This table gives calculated net spin moment per atom and degree of spin polarisation near the Fermi level for 6 crystals that contain oxygen. The calculations used revTPSS and were run in VASP 6.6.1. The mean atomic mass is set by the formula alone, not by the calculations.

| crystal | structure | mean atomic mass (u) | net moment per atom (μB) | degree of spin polarisation (%) |
|---|---|---|---|---|
| NdO | zinc blende | 80 | 2.0 | 93.6 |
| TbO | rock salt | 87 | 2.9 | 81.8 |
| LaFeO3 | cubic perovskite | 49 | 0.6 | 60.9 |
| NiO | rock salt | 37 | 1.0 | 38.8 |
| BaCaRu2O6 | Amm2 | 48 | 0.4 | 28.9 |
| BaRuO3 | cubic perovskite | 57 | 0.4 | 21.8 |

Crystals with a higher degree of spin polarisation near the Fermi level tend to have a larger net spin moment per atom as well. NdO and TbO run the other way. The degree of spin polarisation near the Fermi level of NdO, at 93.6 %, is higher than the 81.8 % of TbO, yet the net spin moment per atom of NdO is smaller, at 2.0 μB against 2.9 μB. NdO has the highest degree of spin polarisation near the Fermi level in the table, at 93.6 %. BaRuO3 has the lowest degree of spin polarisation near the Fermi level, at 21.8 %.